The table that follows gives calculated values of bulk modulus, mean nearest-neighbour distance and elastic constant C11 for 10 crystals that contain selenium. All calculations were run in VASP with PBEsol.

```
crystal            bulk modulus (GPa)  mean nearest-neighbour distance (Å)  C11 (GPa)
LiInSe (P4/mmm)                    29                                 2.64       53.3
ZnHgSe2 (R3m)                      56                                 2.50       83.2
Na2Zn2SiSe (P4mm)                  39                                 2.67       93.5
Zn3Cd3SeS5 (P3m1)                  66                                 2.38       95.9
YAgSe2 (P3m1)                      63                                 2.64       96.4
Mg3ZnSe4 (R-3m)                    69                                 2.69      124.2
AlGaSe3 (R3c)                      78                                 2.52      130.1
Be5SeS4 (I-4m2)                    93                                 2.11      188.1
SeO3 (R-3c)                       124                                 1.83      245.1
WSeO6 (P4mm)                      103                                 1.73      320.9
```

Within this set, SeO3 shows the highest bulk modulus and LiInSe the lowest. A higher elastic constant C11 generally goes along with a higher bulk modulus in this table. A comparison of Na2Zn2SiSe with ZnHgSe2 runs the other way. With 93.5 GPa against 83.2 GPa, the elastic constant C11 of Na2Zn2SiSe is higher, while its bulk modulus, 39 GPa against 56 GPa, is lower.